Calculated bulk modulus and volume per atom for crystals of space group Pm-3m that contain phosphorus

Listed here are the bulk modulus and volume per atom of 8 crystals of space group Pm-3m that contain phosphorus. All values were obtained from PBEsol calculations run in GPAW.

| crystal | bulk modulus (GPa) | volume per atom (Å³) |
|---|---|---|
| Al4As3P | 93.5 | 17.6 |
| Sr3BiP | 33.1 | 37.1 |
| Ca3PCl3 | 44.0 | 25.4 |
| Al4AsP3 | 104.1 | 16.5 |
| Lu3InP | 72.7 | 25.5 |
| Sc4As3P | 95.7 | 19.4 |
| Sc4AsP3 | 101.5 | 18.5 |
| Y4PTe3 | 75.1 | 26.5 |

The smallest volume per atom is obtained for Al4AsP3 (16.5 Å³) and the largest volume per atom for Sr3BiP (37.1 Å³). Where a crystal has a higher bulk modulus than another, its volume per atom is in most cases smaller. An exception is found for Y4PTe3 and Ca3PCl3: Y4PTe3 has the higher bulk modulus of the two (75.1 GPa against 44.0 GPa), yet its volume per atom is larger (26.5 Å³ against 25.4 Å³).